# Table of elastic constant C12 and formation energy: crystals that contain tin

We calculated the elastic constant C12 and formation energy of 9 crystals that contain tin with PBE, using the unnamed plane-wave code. The results are collected in the table.

```json
[
  {"crystal": "Zn2GeSnO6 (R3)", "C12 (GPa)": 143, "formation energy (eV/atom)": -1.49},
  {"crystal": "Sn3As4 (P6_3/m)", "C12 (GPa)": 23, "formation energy (eV/atom)": 0.15},
  {"crystal": "LiSn2BiO6 (P4/mmm)", "C12 (GPa)": 72, "formation energy (eV/atom)": -1.34},
  {"crystal": "Mg4SiSn3As8 (P3m1)", "C12 (GPa)": 41, "formation energy (eV/atom)": -0.23},
  {"crystal": "Si3SnC2 (P3m1)", "C12 (GPa)": 37, "formation energy (eV/atom)": 0.53},
  {"crystal": "Ge11Sn (P3m1)", "C12 (GPa)": 34, "formation energy (eV/atom)": 0.04},
  {"crystal": "Sn4Te3S5 (R3m)", "C12 (GPa)": 31, "formation energy (eV/atom)": -0.24},
  {"crystal": "CuAuSn2 (P-6m2)", "C12 (GPa)": 70, "formation energy (eV/atom)": -0.12},
  {"crystal": "Ba2TiSnO6 (P4/mmm)", "C12 (GPa)": 89, "formation energy (eV/atom)": -2.63}
]
```

In most cases, the crystals with a higher elastic constant C12 are those with a lower formation energy. One exception is Si3SnC2. Its elastic constant C12 is higher than that of Sn4Te3S5 (37 GPa against 31 GPa), and still its formation energy, at 0.53 eV/atom, is higher than that of Sn4Te3S5, at -0.24 eV/atom. Of the crystals in the table, Si3SnC2 has the highest formation energy (0.53 eV/atom) and Ba2TiSnO6 the lowest (-2.63 eV/atom). If we separate the 3 crystals that contain oxygen from the rest, their mean formation energy is -1.82 eV/atom, against 0.02 eV/atom for the rest.